Calculations with PBE in VASP 6.6.1 give the formation energy, volume per atom and net spin moment per atom of the 8 crystals of four elements shown in the table. The mean atomic mass column is derived from the formula of each crystal, not calculated.

| crystal | formation energy (eV/atom) | volume per atom (Å³) | mean atomic mass (u) | net moment per atom (μB) |
|---|---|---|---|---|
| La2Ni4Ge3P (P4mm) | -0.777 | 17.0 | 76.15 | 0.000 |
| Y2ZrNi4Si6 (I4/mmm) | -0.668 | 16.2 | 51.72 | 0.000 |
| Hf2Ti3GaNi3 (P6_3/mcm) | -0.233 | 16.0 | 82.93 | 0.000 |
| Sc4Zn3InCo4 (Amm2) | -0.267 | 16.0 | 60.54 | 0.238 |
| Fe6Si3SnPb2 (P3m1) | 0.031 | 15.6 | 79.37 | 0.607 |
| MnNiPdPt (Pmmm) | -0.244 | 13.9 | 103.78 | 1.213 |
| ScFeAu2O4 (P-3m1) | -1.467 | 13.5 | 69.84 | 0.610 |
| Ti2Fe12Ni9Si6 (Fm-3m) | -0.204 | 12.1 | 50.44 | 0.784 |

Of the crystals in the table, 3 contain iron. Their mean net spin moment per atom is 0.667 μB, against 0.290 μB for the others. The net spin moment per atom and the volume per atom tend to run in opposite directions: where the net spin moment per atom is larger, the volume per atom is usually smaller. The trend does not hold for every pair. MnNiPdPt has the larger net spin moment per atom (1.213 μB against 0.610 μB), yet its volume per atom is larger than that of ScFeAu2O4 (13.9 Å³ against 13.5 Å³).